This table contains 11 crystals of space group Fm-3m. Their densities of states near the Fermi level were computed with r2SCAN in VASP. Relaxation of the crystal structures had been carried out with PBE before these calculations. The mean atomic mass is not a result of the calculations but follows from the chemical formula.

\begin{tabular}{lrr}
\hline
crystal & DOS within 0.2 eV of the Fermi level (states/eV per atom) & mean atomic mass (u) \\
\hline
TaNb3 & 1.417 & 115 \\
Sr3In & 0.699 & 94 \\
AuSn3 & 0.452 & 138 \\
TaFePb2Se6 & 0.429 & 113 \\
Sc2MnFeO6 & 0.309 & 30 \\
Zn6SnPbO2 & 0.290 & 75 \\
TiMoPb2O6 & 0.287 & 65 \\
KHf2TiO6 & 0.282 & 54 \\
La2MnFeO6 & 0.266 & 48 \\
Sr2NbAuO6 & 0.255 & 56 \\
Y2MnFeO6 & 0.232 & 38 \\
\hline
\end{tabular}

A higher mean atomic mass is in general accompanied by a higher density of states near the Fermi level. The tendency is not followed by Sr2NbAuO6 and Sc2MnFeO6. Although the mean atomic mass of Sr2NbAuO6 is higher (56 u against 30 u), its density of states near the Fermi level is lower than that of Sc2MnFeO6 (0.255 states/eV per atom against 0.309 states/eV per atom).